This table lists the surface energy and mean nearest-neighbour distance of 11 films with (001) faces, calculated with EAM in LAMMPS 22 Jul 2025.

| crystal | crystal structure | film | surface energy (J/m²) | mean nearest-neighbour distance (Å) |
|---|---|---|---|---|
| Pb(001) | fcc | 9.8 Å | 0.608 | 3.305 |
| ReW2(001) | Fmmm | 19.8 Å | 2.498 | 2.678 |
| Au2Pd(001) | I4/mmm | 11.8 Å | 1.113 | 2.779 |
| Ta8Au(001) | I4/mmm | 3.4 Å | 2.257 | 2.691 |
| Ag2Pd(001) | Immm | 13.0 Å | 1.134 | 2.796 |
| NiCu(001) | C2/m | 8.5 Å | 1.733 | 2.486 |
| CoNiPt(001) | P2/m | 6.4 Å | 2.553 | 2.498 |
| WMo2(001) | Cmcm | 4.4 Å | 2.303 | 2.686 |
| TiAl2(001) | I4_1/amd | 6.0 Å | 1.084 | 2.791 |
| TaNi3(001) | Pmmn | 9.1 Å | 2.719 | 2.483 |
| Al(001) | fcc | 12.0 Å | 0.943 | 2.830 |

Across the table, the mean nearest-neighbour distance mostly falls as the surface energy rises, though not in every case. ReW2(001) and NiCu(001) run against the tendency: with a surface energy of 2.498 J/m² against 1.733 J/m², ReW2(001) has the higher surface energy, whereas its mean nearest-neighbour distance, 2.678 Å against 2.486 Å, is larger.